This table collects electron affinity, minimum direct gap and ionisation energy for 6 films with (11-20) faces, all obtained from BLYP calculations in SIESTA. Structural relaxation was done separately, with r2SCAN, prior to these calculations.

| crystal | crystal structure | film | electron affinity (eV) | minimum direct gap (eV) | ionisation energy (eV) |
|---|---|---|---|---|---|
| AlGa2In2Sb5(11-20) | R3m | 6.8 Å | 3.98 | 0.6 | 4.276 |
| NaNbO3(11-20) | R3c | 8.2 Å | 3.93 | 2.9 | 6.786 |
| Si6GeC(11-20) | R3m | 3.7 Å | 3.91 | 0.9 | 4.477 |
| GaAlAs2(11-20) | R3m | 10.0 Å | 3.79 | 1.4 | 4.812 |
| SnPb4Te3S2(11-20) | R-3m | 4.4 Å | 3.03 | 1.4 | 4.359 |
| NaYS2(11-20) | R-3m | 4.0 Å | 2.02 | 3.1 | 5.150 |

The minimum direct gap and the ionisation energy tend to rise together. Where the minimum direct gap is larger, the ionisation energy is mostly higher. SnPb4Te3S2(11-20) departs from the tendency relative to Si6GeC(11-20): a larger minimum direct gap (1.4 eV against 0.9 eV) with a lower ionisation energy (4.359 eV against 4.477 eV). The ionisation energy is highest for NaNbO3(11-20), at 6.786 eV, and lowest for AlGa2In2Sb5(11-20), at 4.276 eV.